## Results for point defects in crystals that contain nitrogen: density of states near the Fermi level and maximum shift of a host atom

The table lists density of states near the Fermi level and maximum shift of a host atom for 12 point defects in crystals that contain nitrogen. All values were calculated with PBE in VASP.

| crystal | crystal structure | defect | DOS within 0.4 eV of the Fermi level (states/eV per atom) | max. shift of a host atom (Å) |
|---|---|---|---|---|
| WMoN2 | P3m1 | B interstitial, cell of 37 atoms | 0.57 | 1.102 |
| TiMoN2 | P-6m2 | O interstitial, cell of 37 atoms | 0.34 | 0.560 |
| HfN | rock salt | O interstitial, cell of 33 atoms | 0.30 | 0.293 |
| In3AsPN | P3m1 | P-on-N antisite, cell of 24 atoms | 0.10 | 0.269 |
| ZrTiN2 | Amm2 | N vacancy (site 2 of 6), cell of 23 atoms | 0.44 | 0.127 |
| ZrHf3CN3 | R3m | Hf vacancy (site 2 of 3), cell of 31 atoms | 0.23 | 0.111 |
| VN | P6_3/mmc | V vacancy (site 2 of 2), cell of 31 atoms | 0.51 | 0.093 |
| TaMo3N4 | P-3m1 | Ta vacancy, cell of 31 atoms | 0.39 | 0.088 |
| Ti4NbN5 | C2/m | N vacancy (next to 2 Nb and 4 Ti), cell of 29 atoms | 0.45 | 0.078 |
| ZrNbN2 | P-6m2 | N vacancy, cell of 35 atoms | 0.41 | 0.075 |
| Nb4C3N | Fmm2 | C vacancy (site 2 of 2), cell of 23 atoms | 0.60 | 0.046 |
| Hf4C3N | R-3m | N-on-C antisite (site 2 of 2), cell of 32 atoms | 0.18 | 0.020 |

For these crystals, the maximum shift of a host atom and the density of states near the Fermi level appear unrelated.